We calculated the formation energy and volume per atom of 12 crystals of space group Fd-3m. The method was PBEsol, and the runs were done in GPAW.

```
crystal   formation energy (eV/atom)  volume per atom (Å³)
Ti2Si                        -0.1142                16.805
CsW2O6                       -2.2153                15.301
In3Te4                       -0.2044                33.315
RuW                           0.1405                14.587
SnTe2                        -0.0898                30.195
MgAl                          0.0434                19.099
CoCu                          0.1375                10.952
Fe3C4                         1.1442                 9.184
La2Ti2O7                     -3.3521                12.710
Al3S4                        -0.9777                17.876
NaTl                         -0.1369                25.832
Ti2B                         -0.2391                14.109
```

In3Te4 has the largest volume per atom here, 33.315 Å³. Fe3C4 has the smallest, 9.184 Å³. For these crystals, the volume per atom and the formation energy show no clear link.